The data cover 15 films with (10-10) faces. Their minimum direct gap, ionisation energy and mean nearest-neighbour distance were computed in Quantum ESPRESSO 7.5 at the PBEsol level.

| crystal | crystal structure | film | minimum direct gap (eV) | ionisation energy (eV) | mean nearest-neighbour distance (Å) |
|---|---|---|---|---|---|
| AlN(10-10) | wurtzite | 10.8 Å | 2.76 | 5.723 | 1.8411 |
| ZnO(10-10) | wurtzite | 5.6 Å | 1.31 | 5.900 | 1.8747 |
| MgZn5O6(10-10) | P31m | 14.6 Å | 1.39 | 6.271 | 1.9396 |
| Sc2AlN3(10-10) | P-3m1 | 8.0 Å | 0.83 | 3.932 | 1.9952 |
| CaMg3Zn2O6(10-10) | – | 10 Å, Ca at the surface | 0.63 | 2.871 | 2.0560 |
| Ga3As2P(10-10) | P6_3mc | 6.8 Å | 1.05 | 5.000 | 2.3672 |
| ZnSe(10-10) | wurtzite | 10.3 Å | 1.69 | 5.654 | 2.3898 |
| HgS(10-10) | wurtzite | 7.2 Å | 0.62 | 5.505 | 2.4647 |
| ZnTe(10-10) | wurtzite | 3.7 Å | 2.23 | 5.375 | 2.5679 |
| InAs(10-10) | wurtzite | 11.2 Å | 0.57 | 4.875 | 2.6063 |
| Cd3TeSe2(10-10) | – | 11 Å, Te at the surface | 0.72 | 5.065 | 2.6399 |
| CdPbSe2(10-10) | P6_3mc | 7.3 Å | 1.36 | 5.276 | 2.6784 |
| Cd3Te2Se(10-10) | – | 12 Å, Se at the surface | 1.12 | 5.494 | 2.6909 |
| CdTe(10-10) | – | 12 Å, Te at the surface | 1.22 | 5.266 | 2.7718 |
| NaLaTe2(10-10) | R-3m | 5.3 Å | 0.59 | 4.540 | 3.0295 |

In most cases, the crystal with the higher ionisation energy also has the larger minimum direct gap. Some pairs break this pattern. ZnO(10-10) and ZnTe(10-10) go against this tendency. ZnO(10-10) has the higher ionisation energy of the two (5.900 eV against 5.375 eV). Yet its minimum direct gap is smaller (1.31 eV against 2.23 eV). The ionisation energy is almost equal for AlN(10-10) (5.723 eV) and ZnSe(10-10) (5.654 eV). The minimum direct gap is 2.76 eV for AlN(10-10) and 1.69 eV for ZnSe(10-10). Among these crystals, the minimum direct gap is largest for AlN(10-10) (2.76 eV). It is smallest for InAs(10-10) (0.57 eV).